### Computed shear modulus, longitudinal speed of sound, formation energy and bulk modulus for crystals of space group F-43m

This table gives calculated shear modulus, longitudinal speed of sound, formation energy and bulk modulus for 17 crystals of space group F-43m. The calculations used MACE-MPA-0+D3(BJ) and were run in MACE.

| crystal | shear modulus (GPa) | longitudinal speed of sound (km/s) | formation energy (eV/atom) | bulk modulus (GPa) |
|---|---|---|---|---|
| BaSrZrTiO6 | 94 | 7.183 | −3.3958 | 164.4 |
| MgSc4ZnO8 | 72 | 8.066 | −3.3092 | 159.4 |
| Mg4HfSiO8 | 72 | 7.232 | −3.0709 | 157.3 |
| Mg4TiSiO8 | 94 | 9.111 | −3.0413 | 168.3 |
| ZrSiO4 | 15 | 7.510 | −3.0084 | 99.8 |
| Mg4SiGeO8 | 106 | 8.845 | −2.7899 | 164.3 |
| Mg4SiSnO8 | 85 | 8.176 | −2.7197 | 165.9 |
| BaSrZrPdO6 | 72 | 6.170 | −2.5307 | 143.7 |
| ZnGa4CdO8 | 60 | 6.282 | −1.9188 | 165.3 |
| SiCO4 | 70 | 11.405 | −1.8360 | 186.0 |
| ZnSO4 | 9 | 6.008 | −1.5347 | 66.8 |
| Al5AgSe8 | 21 | 4.654 | −0.7678 | 76.6 |
| SrCaOsH6 | 41 | 4.682 | −0.6754 | 62.8 |
| TiMnIrGe | 87 | 5.370 | −0.5396 | 211.7 |
| SrMgFeH6 | 28 | 5.376 | −0.4694 | 66.5 |
| HfMnIrGe | 31 | 4.128 | −0.4439 | 192.6 |
| MgZnFeH6 | 60 | 7.070 | −0.2371 | 130.6 |

Of all entries, SiCO4 has the highest longitudinal speed of sound (11.405 km/s) and HfMnIrGe the lowest longitudinal speed of sound (4.128 km/s). On the whole, the formation energy drops as the longitudinal speed of sound rises, though not in every case. The tendency does not hold for SiCO4 and BaSrZrTiO6. With 11.405 km/s, SiCO4 has a higher longitudinal speed of sound than BaSrZrTiO6 (7.183 km/s), while its formation energy, −1.8360 eV/atom, is higher than that of BaSrZrTiO6 (−3.3958 eV/atom). The 6 crystals that contain silicon have a mean longitudinal speed of sound of 8.713 km/s, the rest one of 5.908 km/s. The longitudinal speed of sound of BaSrZrTiO6 (7.183 km/s) is close to that of MgZnFeH6 (7.070 km/s). Their formation energy, however, differs clearly, at −3.3958 eV/atom against −0.2371 eV/atom.